The table below lists the work function and density of states near the Fermi level of 7 films that contain copper. All values were calculated with PW91 in SIESTA. Each crystal structure had first been relaxed using PBE.

| crystal | crystal structure | film | work function (eV) | DOS within 0.2 eV of the Fermi level (states/eV per atom) |
|---|---|---|---|---|
| Cu2AuSn(100) | Ama2 | 8.9 Å | 4.56 | 0.293 |
| CuAgAu2Sn2(100) | Immm | 4.1 Å | 4.04 | 0.344 |
| Cu3Pd(111) | Cu3Au type | 4.3 Å | 4.94 | 0.403 |
| CuO(101) | P4_2/mmc | 12.8 Å | 5.63 | 0.601 |
| CuAuSn2(010) | Imm2 | 5.3 Å | 4.19 | 0.623 |
| BaCoCuAs2(100) | I-4m2 | 8.3 Å | 3.47 | 0.695 |
| CuPt(11-20) | WC type | 4.1 Å | 4.72 | 1.160 |

The work function ranges from 3.47 eV for BaCoCuAs2(100) to 5.63 eV for CuO(101). The density of states near the Fermi level does not follow the work function in any evident way.